## Films with (100) faces: ionisation energy and band gap

What follows is a table of 8 films with (100) faces. The ionisation energy and band gap given for each were calculated in VASP with PBE+D4. Before these calculations were made, the structures were relaxed with PBEsol, a different method.

| crystal | crystal structure | film | ionisation energy (eV) | band gap (eV) |
|---|---|---|---|---|
| CsLaCdN2(100) | Cmc2_1 | 7.4 Å | 2.481 | 0.30 |
| Ga3Sb2As(100) | I-4m2 | 8.4 Å | 4.522 | 0.45 |
| BaHCl(100) | P4/nmm | 8.7 Å | 4.813 | 3.59 |
| MgZn2Te3(100) | – | 11 Å, Te at the surface | 5.334 | 2.01 |
| BaAl2Te4(100) | I422 | 16.9 Å | 5.367 | 1.70 |
| Mg5Zn10Te9Se6(100) | – | 11 Å, Se at the surface | 5.419 | 1.61 |
| Ga2PN(100) | Pmn2_1 | 3.5 Å | 5.609 | 2.61 |
| Al2O3(100) | C2/m | 11.5 Å | 6.916 | 4.43 |

Of all the crystals in the table, Al2O3(100) has the largest band gap, 4.43 eV, and CsLaCdN2(100) the smallest, 0.30 eV. On the whole, the band gap is larger where the ionisation energy is higher. This is a tendency, not a strict law. One departure from the rule is found in Mg5Zn10Te9Se6(100), whose ionisation energy of 5.419 eV is higher than the 4.813 eV of BaHCl(100), while its band gap of 1.61 eV is smaller than the 3.59 eV of BaHCl(100).